The following data cover 6 films with (001) faces that contain iodine. For each, the table gives the electron affinity, surface energy, ionisation energy and band gap, calculated with PBEsol in Quantum ESPRESSO 7.5.

```
crystal      crystal structure    film  electron affinity (eV)  surface energy (J/m²)  ionisation energy (eV)  band gap (eV)
CsI(001)             rock salt  11.4 Å                     1.5                  0.077                    5.48            3.9
NaI(001)             rock salt  12.8 Å                     2.3                  0.116                    5.98            3.7
CsBaI3(001)               Pnma  10.1 Å                     1.9                  0.144                    5.58            3.7
NaIO4(001)              I4_1/a   8.8 Å                     6.1                  0.196                    8.22            2.2
PbI2(001)               rutile   7.1 Å                     4.1                  0.218                    5.68            1.6
Cd2P3I(001)               C2/c   3.7 Å                     3.7                  0.426                    4.92            1.2
```

The largest electron affinity in the table belongs to NaIO4(001) (6.1 eV). The smallest electron affinity belongs to CsI(001) (1.5 eV). Broadly, the band gap moves against the electron affinity: a larger electron affinity mostly goes with a smaller band gap. Compare NaIO4(001) with Cd2P3I(001): the electron affinity of NaIO4(001) is larger (6.1 eV against 3.7 eV), while its band gap is larger (2.2 eV against 1.2 eV). This runs against the tendency.